### Data for crystals of space group P-3m1 that contain chlorine: volume per atom, density and band gap

Listed here are the volume per atom, density and band gap of 8 crystals of space group P-3m1 that contain chlorine, each value calculated with PBEsol in Quantum ESPRESSO.

```
crystal     volume per atom (Å³)  density (g/cm³)  band gap (eV)
Ti2NCl                      12.5             4.83           0.00
Cs2ScAgCl6                  28.6             3.66           2.78
Cs2ScCuCl6                  26.7             3.65           1.75
Li2CuCl3                    16.0             3.17           2.37
Cs2RbCl3                    32.3             3.92           5.10
CsRbCl2                     37.7             3.18           4.89
RbAgCl2                     26.2             4.18           2.42
Cs2ScAuCl6                  28.4             4.21           2.12
```

The band gap ranges from 0.00 eV for Ti2NCl to 5.10 eV for Cs2RbCl3. As a rule, the volume per atom and the band gap rise together in this table, though not in every case.

The tendency does not hold for Cs2ScCuCl6 and Li2CuCl3. The volume per atom of Cs2ScCuCl6 is larger (26.7 Å³ against 16.0 Å³), but its band gap (1.75 eV) is smaller than that of Li2CuCl3 (2.37 eV). For the crystals that contain rubidium, 3 in all, the band gap averages 4.14 eV, while the others average 1.80 eV. For Cs2ScCuCl6 1.75 eV, Cs2ScAgCl6 2.78 eV, Cs2ScAuCl6 2.12 eV, I find the band gap going up at some steps and down at others.